Below are formation energy, mean nearest-neighbour distance and effective electron mass of 8 crystals of space group Cm. We calculated them with GPAW 26.7.0 at the PBEsol level. The mean atomic mass is not a calculated result. It follows from the formula.

| crystal | mean atomic mass (u) | formation energy (eV/atom) | mean nearest-neighbour distance (Å) | electron mass (mₑ) |
|---|---|---|---|---|
| Ca4IBr7 | 70.55 | -2.1385 | 2.89 | 0.731 |
| Ba4Y2ScAlSe10 | 88.27 | -1.8242 | 2.76 | 0.433 |
| Zn2CdHgTe4 | 119.27 | -0.3305 | 2.67 | 0.042 |
| AlGaSe3 | 66.72 | -0.6237 | 2.45 | 0.182 |
| AlGaSeS2 | 47.96 | -0.7721 | 2.35 | 0.574 |
| LuYO3 | 62.37 | -3.5734 | 2.19 | 1.053 |
| BaSrTiPbO6 | 57.60 | -2.4743 | 2.11 | 0.399 |
| ZrSiC2 | 35.83 | -0.0052 | 1.97 | 0.609 |

The mean nearest-neighbour distance ranges from 1.97 Å for ZrSiC2 to 2.89 Å for Ca4IBr7. Crystals with a higher mean atomic mass mostly have a larger mean nearest-neighbour distance as well. Compare Zn2CdHgTe4 (mean atomic mass 119.27 u, mean nearest-neighbour distance 2.67 Å) with Ca4IBr7 (mean atomic mass 70.55 u, mean nearest-neighbour distance 2.89 Å). Here the crystal with the higher mean atomic mass has the smaller mean nearest-neighbour distance.